## Calculated transverse speed of sound and longitudinal speed of sound of crystals that contain nitrogen

Calculations were carried out with MACE 0.3.16 at the MACE-MPA-0 level for 10 crystals that contain nitrogen. The transverse speed of sound and longitudinal speed of sound obtained are listed below.

| crystal | structure | transverse speed of sound (km/s) | longitudinal speed of sound (km/s) |
|---|---|---|---|
| Ti2NbVN4 | C2/m | 4.508 | 8.0 |
| TiNbN2 | P4/mmm | 4.038 | 7.9 |
| Sc2N | I4_1/amd | 4.651 | 7.7 |
| Nb4C3N | Fmm2 | 3.346 | 7.5 |
| Zr2MoN3 | Immm | 3.244 | 6.8 |
| ZrHf2TiN4 | P2/m | 3.673 | 6.7 |
| Zr4Nb2N3 | C2/m | 3.450 | 6.6 |
| Zr3TiN4O2 | Amm2 | 2.378 | 6.4 |
| AlIn2AsN2 | Imm2 | 2.525 | 5.1 |
| PaN | wurtzite | 1.735 | 3.7 |

Where the transverse speed of sound is higher, the longitudinal speed of sound is mostly higher too. ZrHf2TiN4 goes against this: its transverse speed of sound is higher than that of Nb4C3N (3.673 km/s against 3.346 km/s), yet its longitudinal speed of sound is lower (6.7 km/s against 7.5 km/s). The mean transverse speed of sound is 3.836 km/s for the 4 crystals that contain niobium and 3.034 km/s for those that do not. Among the crystals listed, the transverse speed of sound is highest for Sc2N, at 4.651 km/s, and lowest for PaN, at 1.735 km/s.